### Results for chlorine-doped crystals: substitution energy, change in volume per atom and maximum gap near the Fermi level

Each of the 19 chlorine-doped crystals in the table has been treated with PBEsol in VASP, and the substitution energy, change in volume per atom and maximum gap near the Fermi level given there are the results of these calculations.

| crystal | crystal structure | defect | substitution energy (eV) | change in volume (%) | max. gap near the Fermi level (eV) |
|---|---|---|---|---|---|
| Zn3CdTeS3 | P3m1 | Cl-doped, cell of 32 atoms | 0.1 | 0.3 | 0.64 |
| Cd3HgTe4 | P-43m | Cl-doped, cell of 32 atoms | 0.1 | 0.8 | 0.24 |
| YScO3 | R32 | Cl-doped, cell of 30 atoms | 4.2 | 3.9 | 4.08 |
| Ca3CdO4 | Cmmm | Cl-doped, cell of 32 atoms | 3.7 | 5.0 | 2.28 |
| Al3GaO6 | R3 | Cl-doped, cell of 40 atoms | 7.3 | 4.9 | 3.76 |
| Cd3SeS2 | P3m1 | Cl-doped, cell of 24 atoms | 0.4 | 2.4 | 0.51 |
| MgCd2S3 | P3m1 | Cl-doped, cell of 24 atoms | 0.8 | 2.7 | 1.30 |
| MgZn5O6 | P31m | Cl-doped, cell of 36 atoms | 2.3 | 3.8 | 1.12 |
| Ga3InCd2O8 | R-3m | Cl-doped, cell of 28 atoms | 2.3 | 4.9 | 1.19 |
| KLaTi2O6 | P4/mmm | Cl-doped, cell of 40 atoms | 3.2 | 3.3 | 1.96 |
| Mg3TeSeS | Imm2 | Cl-doped, cell of 30 atoms | 1.2 | 1.8 | 1.67 |
| ZnS | zinc blende | Cl-doped, cell of 32 atoms | 1.7 | 2.5 | 1.95 |
| NbNO | P2_1/c | Cl-doped, cell of 24 atoms | 4.4 | 4.0 | 1.51 |
| Ag2S | Cmcm | Cl-doped, −2.4% biaxial strain in the (001) plane, cell of 24 atoms | 1.1 | 5.3 | 0.54 |
| Zn4Be2Se3S3 | Cm | Cl-doped, cell of 36 atoms | 1.8 | 1.0 | 1.80 |
| Sn2SeS3 | Imm2 | Cl-doped, cell of 24 atoms | -0.6 | 0.3 | 0.44 |
| Mg2MnSe3 | Immm | Cl-doped, cell of 36 atoms | 0.4 | 0.1 | 0.88 |
| MnSe | R-3m | Cl-doped, cell of 28 atoms | 0.1 | -0.5 | 0.53 |
| Si2N2O | Cmc2_1 | Cl-doped, cell of 30 atoms | 6.4 | 3.7 | 3.72 |

At the upper end of the change in volume per atom values stands Cl-doped Ag2S with 5.3 %. The lower end is held by Cl-doped MnSe, with -0.5 %. Crystals with a higher substitution energy tend to have a larger change in volume per atom as well.

The tendency is not without exceptions. Thus Cl-doped Si2N2O has a higher substitution energy than Cl-doped Ag2S (6.4 eV against 1.1 eV), yet its change in volume per atom is smaller: 3.7 % compared with 5.3 %. In the case of Cl-doped Zn4Be2Se3S3 and Cl-doped MgCd2S3, the trend fails as well. With 1.8 eV, the substitution energy of Cl-doped Zn4Be2Se3S3 is higher than that of Cl-doped MgCd2S3 (0.8 eV), whereas the change in volume per atom of Cl-doped Zn4Be2Se3S3, at 1.0 %, is smaller than the 2.7 % of Cl-doped MgCd2S3. Averaged over the 8 crystals that contain oxygen, the change in volume per atom is 4.2 %, whereas the others average 1.5 %. Here the defects carry no charge, and the energies assume that atoms are exchanged with the pure elements.